For this exercise I calculated the density, formation energy and volume per atom of 9 crystals of space group R-3m that contain tin with PBE, running VASP, and collected the results in the table below.

| crystal | density (g/cm³) | formation energy (eV/atom) | volume per atom (Å³) |
|---|---|---|---|
| Ni3Cu3Sn2 | 9.119 | -0.06 | 13.8 |
| Li4In2SnPb | 5.883 | -0.30 | 20.6 |
| ZnSnSe2 | 6.066 | -0.39 | 23.4 |
| CdSnSe2 | 6.259 | -0.45 | 25.8 |
| HgSnSe2 | 7.647 | -0.25 | 25.9 |
| SnBi | 8.994 | 0.12 | 30.2 |
| Sn4Te3Se | 6.162 | -0.32 | 31.5 |
| Sn5Bi | 6.978 | 0.09 | 31.8 |
| HfSn3Te8 | 6.410 | -0.24 | 33.6 |

Crystals with a higher density mostly have a higher formation energy as well. There are exceptions, such as CdSnSe2 and Li4In2SnPb: CdSnSe2 has the higher density (6.259 g/cm³ against 5.883 g/cm³), yet its formation energy is lower (-0.45 eV/atom against -0.30 eV/atom). Moving one element down its group gives ZnSnSe2 6.066 g/cm³, CdSnSe2 6.259 g/cm³, HgSnSe2 7.647 g/cm³. The density increases throughout.